Ionisation energy and band gap of films that contain fluorine

Each of the 12 films that contain fluorine in the table was calculated with PBE0@PBE in GPAW 26.7.0, and the table gives the resulting ionisation energy and band gap. Before these calculations, all structures were relaxed with PBEsol.

```
crystal          crystal structure    film  ionisation energy (eV)  band gap (eV)
NaPF6(001)                   Fm-3m   7.8 Å                   11.82         10.308
YF3(10-10)                   P-3m1  13.6 Å                   11.16         10.188
ZnCdF4(010)                   Cmmm  14.0 Å                   10.56          5.979
CaLiAlF6(11-20)               P312   5.0 Å                   10.56          9.129
CaZnF4(010)                   Cmmm  14.1 Å                   10.27          7.678
CdF2(110)                 fluorite  15.2 Å                    9.44          5.770
BaZnF4(110)                 Cmc2_1   4.0 Å                    9.26          8.089
BaCaF4(11-20)                 R-3m   8.3 Å                    8.66          8.204
PbF2(010)                     Pnma   3.9 Å                    8.28          6.591
SnF2(001)                 P4_12_12   8.2 Å                    6.78          5.295
Al4N3F3(100)                    C2  12.2 Å                    6.11          3.651
Ba2HF3(11-20)                  R3m   6.6 Å                    5.04          4.620
```

The highest ionisation energy in the table belongs to NaPF6(001) (11.82 eV), the lowest to Ba2HF3(11-20) (5.04 eV). In most pairs of crystals, the one with the higher ionisation energy also has the larger band gap. The comparison of ZnCdF4(010) with BaCaF4(11-20) runs against the tendency: the ionisation energy of ZnCdF4(010) is higher (10.56 eV against 8.66 eV), whereas its band gap is smaller (5.979 eV against 8.204 eV).